### Point defects in crystals that contain vanadium: maximum atomic spin moment, density of states near the Fermi level and change in volume per atom

Calculations with PBE in Quantum ESPRESSO 7.5 supply the maximum atomic spin moment, density of states near the Fermi level and change in volume per atom of 10 point defects in crystals that contain vanadium, which the following table sets side by side.

```
crystal	crystal structure	defect	max. spin moment of an atom (μB)	DOS within 0.4 eV of the Fermi level (states/eV per atom)	change in volume (%)
VO2	rutile	25% Bi, +2.4% biaxial strain in the (001) plane	0.726	0.40	10.6
VB2	P6/mmm	Mn-doped, cell of 24 atoms	1.938	0.44	-0.2
Nb4VC2N3	P-6m2	Ti-doped, cell of 40 atoms	0.094	0.49	0.7
TiVO4	Cmmm	Nb-doped, cell of 24 atoms	0.929	0.44	1.9
TaNbVN3	P3m1	16.7% O	0.458	0.28	1.1
V6Ni16Si7	Fm-3m	Ge-doped, cell of 29 atoms	0.964	0.93	1.2
VTl2CS	P-6m2	12.5% Pb	0.980	0.56	0.7
ZrVCN	P3m1	11.1% P	0.012	0.65	3.0
VInC2	P3m1	25% N	0.508	0.47	-1.9
VFeCoGe	F-43m	Ta-doped, cell of 32 atoms	1.148	0.68	1.4
```

Mn-doped VB2 has the largest maximum atomic spin moment in the table, 1.938 μB, while ZrVCN with 11.1% P has the smallest, 0.012 μB. We find no obvious pattern linking the change in volume per atom to the maximum atomic spin moment across the table.